The table below lists the surface energy and ionisation energy of 6 films that contain cadmium, calculated with PBEsol+D3 in SIESTA 5.4.2.

| crystal | crystal structure | film | surface energy (J/m²) | ionisation energy (eV) |
|---|---|---|---|---|
| HgCdTe2(100) | Pmn2_1 | 6.9 Å | 0.388 | 5.2 |
| CdTe(110) | zinc blende | 4.6 Å | 0.381 | 5.4 |
| CdO(11-20) | wurtzite | 9.1 Å | 1.201 | 5.9 |
| CdS(11-20) | wurtzite | 8.3 Å | 0.615 | 6.1 |
| Zn2CdO3(100) | Cmc2_1 | 10.1 Å | 1.522 | 6.3 |
| CaCdF4(100) | Pmmn | 3.9 Å | 0.764 | 7.3 |

Crystals with a higher ionisation energy mostly have a higher surface energy as well. Not every pair follows this. For CdTe(110) and HgCdTe2(100) the ionisation energy is 5.4 eV and 5.2 eV, and the surface energy is 0.381 J/m² and 0.388 J/m², so CdTe(110) has the higher ionisation energy but the lower surface energy. Start with the extremes: the ionisation energy is highest for CaCdF4(100), at 7.3 eV, and lowest for HgCdTe2(100), at 5.2 eV.